### Minimum direct gaps of crystals of four elements

We calculate the minimum direct gaps of 17 crystals of four elements with HSE06@PBE, running GPAW 26.7.0, and collect the results in this table. We take the crystal structures from relaxations carried out with PBE+D3(BJ). The mean atomic mass does not come from the calculations. It follows directly from the formula.

```
crystal              minimum direct gap (eV)  mean atomic mass (u)
SrPbPI (Pmm2)                           1.70                113.17
Ga2Te2ICl (P2/m)                        2.39                 92.83
Ga2In6Se5S3 (P3m1)                      1.10                 82.46
ZrHfSe2S2 (P3m1)                        2.27                 81.96
ZrPbBr2O2 (P4mm)                        4.05                 81.70
Cd3HgBr3Cl5 (Cm)                        3.52                 79.57
CdBiClO2 (P2_1/m)                       4.17                 77.77
ZrCdBr2O2 (P4mm)                        2.98                 65.91
Li2Mo6P3Cl3 (Pm)                        0.30                 56.35
Rb2Na2Br2O (I4/mmm)                     2.45                 56.10
MgCdSn2O4 (Pm)                          1.95                 54.77
K2CaH2I2 (P4/mmm)                       4.76                 53.44
SnTeSeO8 (P3m1)                         2.74                 41.21
K2CaH2Br2 (P4/mmm)                      4.86                 40.01
Al2B4SbN5 (Amm2)                        1.32                 24.08
GaB3P2N2 (Pmm2)                         1.23                 24.01
Al2GaBN4 (Pmm2)                         3.84                 23.82
```

Across these crystals, the mean atomic mass and the minimum direct gap do not relate in any obvious pattern. The mean atomic mass hardly separates GaB3P2N2 (24.01 u) from Al2GaBN4 (23.82 u), yet their minimum direct gaps differ clearly, at 1.23 eV and 3.84 eV.